Crystals that contain caesium: maximum zone-centre phonon frequency without LO shift, Young's modulus and bulk modulus

This table lists maximum zone-centre phonon frequency without LO shift, Young's modulus and bulk modulus for 6 crystals that contain caesium, all calculated with PBE+D3(BJ) in CP2K.

| crystal | max. phonon at Γ, no LO shift (cm⁻¹) | Young's modulus (GPa) | bulk modulus (GPa) |
|---|---|---|---|
| Cs3I2Br (C2/m) | 74 | 19.35 | 13 |
| CsRbI2 (P4/mmm) | 76 | 19.58 | 13 |
| CsPbI3 (cubic perovskite) | 73 | 21.02 | 18 |
| CsPbBr3 (cubic perovskite) | 93 | 24.10 | 21 |
| CsRbCl2 (P4/mmm) | 131 | 27.12 | 18 |
| CsBiO2 (R-3m) | 372 | 92.26 | 69 |

The highest maximum zone-centre phonon frequency without LO shift in the table belongs to CsBiO2, at 372 cm⁻¹, and the lowest to CsPbI3, at 73 cm⁻¹. In most cases, a crystal with a higher maximum zone-centre phonon frequency without LO shift also has a higher Young's modulus. It doesn't hold for Cs3I2Br compared with CsPbI3. Its maximum zone-centre phonon frequency without LO shift is higher (74 cm⁻¹ against 73 cm⁻¹), yet its Young's modulus, at 19.35 GPa, is lower than that of CsPbI3, at 21.02 GPa. Take the 3 crystals that contain iodine: mean maximum zone-centre phonon frequency without LO shift 74 cm⁻¹. The others: mean maximum zone-centre phonon frequency without LO shift 199 cm⁻¹.